### Crystals of space group I4/mmm that contain silicon and their basal-plane Drude plasma energy, lattice parameter a, c-axis product of resistivity and mean free path and density of states near the Fermi level

For 14 crystals of space group I4/mmm that contain silicon, the basal-plane Drude plasma energy, lattice parameter a, c-axis product of resistivity and mean free path and density of states near the Fermi level were calculated with r2SCAN. The calculations were run in the unnamed code, and the results are collected in the table below.

```
crystal   basal-plane Drude plasma energy (eV)   a (Å)  c-axis product of resistivity and mean free path (×10⁻¹⁶ Ω m²)  DOS within 0.2 eV of the Fermi level (states/eV per atom)
HfNi2Si2                                  4.78  3.7237                                                            7.11                                                       0.49
HfCo2Si2                                  3.79  3.6987                                                            8.52                                                       0.43
YOs2Si2                                   4.36  4.1684                                                            9.35                                                       0.54
ZrRu2Si2                                  4.52  4.0783                                                            9.90                                                       0.34
YRu2Si2                                   4.21  4.1652                                                           10.00                                                       0.45
HfRu2Si2                                  4.62  4.0686                                                           10.07                                                       0.30
LaNi2Si2                                  4.35  4.1012                                                           10.78                                                       0.71
LaRh2Si2                                  3.45  4.1242                                                           11.10                                                       0.48
YRh2Si2                                   3.66  4.0411                                                           11.34                                                       0.41
YSi2                                      5.41  4.0930                                                           12.76                                                       0.32
TaSi2                                     6.23  3.2694                                                           15.79                                                       0.26
LuCu2Si2                                  5.01  3.8875                                                           18.78                                                       0.19
ZrCu2Si2                                  2.97  3.7448                                                           27.67                                                       0.24
HfCu2Si2                                  3.41  3.7091                                                           35.42                                                       0.23
```

- A larger c-axis product of resistivity and mean free path usually goes together with a lower density of states near the Fermi level in this table.
- LaNi2Si2 and HfCo2Si2 run against this tendency. LaNi2Si2 has the larger c-axis product of resistivity and mean free path (10.78 ×10⁻¹⁶ Ω m² against 8.52 ×10⁻¹⁶ Ω m²), yet its density of states near the Fermi level is higher (0.71 states/eV per atom against 0.43 states/eV per atom).
- The density of states near the Fermi level ranges from 0.19 states/eV per atom for LuCu2Si2 to 0.71 states/eV per atom for LaNi2Si2.